**Table of band gap and elastic constant C12 for crystals of space group R-3m that contain oxygen**

Each row of the table is one of 6 crystals of space group R-3m that contain oxygen. The columns give band gap and elastic constant C12, calculated with HSE06 and the unnamed program.

```json
[
  {"crystal": "MgHgO2", "band gap (eV)": 3.29, "C12 (GPa)": 47},
  {"crystal": "Ca2AuBrO2", "band gap (eV)": 4.07, "C12 (GPa)": 47},
  {"crystal": "LaAgO2", "band gap (eV)": 4.20, "C12 (GPa)": 62},
  {"crystal": "ScAgO2", "band gap (eV)": 3.54, "C12 (GPa)": 67},
  {"crystal": "ScAuO2", "band gap (eV)": 2.95, "C12 (GPa)": 73},
  {"crystal": "LuSiO", "band gap (eV)": 1.29, "C12 (GPa)": 85}
]
```

For LaAgO2 the band gap is 4.20 eV, the largest value in the table. For LuSiO it is 1.29 eV, the smallest value. Next we compare the elastic constant C12 with the band gap. Crystals with a higher elastic constant C12 mostly have a smaller band gap. LaAgO2 and MgHgO2 run against this tendency. Although LaAgO2 has the higher elastic constant C12 (62 GPa, compared with 47 GPa for MgHgO2), its band gap of 4.20 eV is larger than the 3.29 eV of MgHgO2.